Results for crystals of space group P2/m that contain oxygen: band gaps

We calculated band gaps for 9 crystals of space group P2/m that contain oxygen. The method was rSCAN and the program was VASP 6.6.1. The results are collected in the table below. The atomic positions and cell shapes had already been relaxed with PBE. The present calculations start from those structures. Unlike the other columns, the mean atomic mass was not computed. It is simply read off from the formula.

| crystal | band gap (eV) | mean atomic mass (u) |
|---|---|---|
| Y4SbClO4 | 0.2 | 57.7 |
| Y4AsClO4 | 1.2 | 53.0 |
| Y4PClO4 | 1.6 | 48.6 |
| Ir3WO8 | 0.0 | 74.0 |
| Ru3WO8 | 0.0 | 51.3 |
| YScO3 | 4.0 | 36.4 |
| IrRu2WO8 | 0.0 | 58.8 |
| Ir2RuWO8 | 0.0 | 66.4 |
| Hf2TiVO8 | 0.6 | 48.6 |

On the whole, a larger band gap goes with a lower mean atomic mass in this table. A few crystals may not follow this. Not every pair fits. Compare Y4SbClO4 (band gap 0.2 eV, mean atomic mass 57.7 u) with Ru3WO8 (band gap 0.0 eV, mean atomic mass 51.3 u). The band gap is larger for Y4SbClO4, and yet the mean atomic mass is higher. The series Y4PClO4 1.6 eV, Y4AsClO4 1.2 eV, Y4SbClO4 0.2 eV follows one element down its group. Step by step, the band gap falls. The 4 crystals that contain yttrium have a mean band gap of 1.8 eV. For the rest, the mean is 0.1 eV.